Crystals of space group R-3m: calculated mean nearest-neighbour distance, density and formation energy

Below are calculated values of the mean nearest-neighbour distance, density and formation energy for 11 crystals of space group R-3m. The method is PET-MAD-S 1.6, and the program is UPET. The column with the mean atomic mass is not a computed result. It is derived from the formula.

```
crystal   mean nearest-neighbour distance (Å)  density (g/cm³)  formation energy (eV/atom)  mean atomic mass (u)
SnC                                    1.8677             6.59                      0.7619                    65
Zn6GaBi                                2.6475             7.71                      0.1525                    84
YZr2                                   3.2093             5.77                      0.0845                    90
In2GeTe4                               2.9051             6.47                     -0.0983                   116
GaCuTe2                                2.8041             7.11                     -0.1118                    97
NaN3                                   1.5034             1.88                     -0.1832                    16
GeSnSe2                                2.8865             5.83                     -0.2656                    87
CaGa2P2                                2.5257             3.83                     -0.8115                    48
MgCdS2                                 2.6448             4.40                     -1.2177                    50
Li4NF                                  1.9889             1.70                     -1.2832                    10
KHF2                                   1.5147             1.91                     -2.4291                    20
```

At the top of the range in formation energy stands SnC, with 0.7619 eV/atom. At the bottom stands KHF2, with -2.4291 eV/atom. As a tendency, the density is higher in crystals whose formation energy is higher. This does not hold for every pair. Compare NaN3 with MgCdS2. The formation energy is higher for NaN3 (-0.1832 eV/atom) than for MgCdS2 (-1.2177 eV/atom). Still, the density of NaN3 is lower, at 1.88 g/cm³ against 4.40 g/cm³.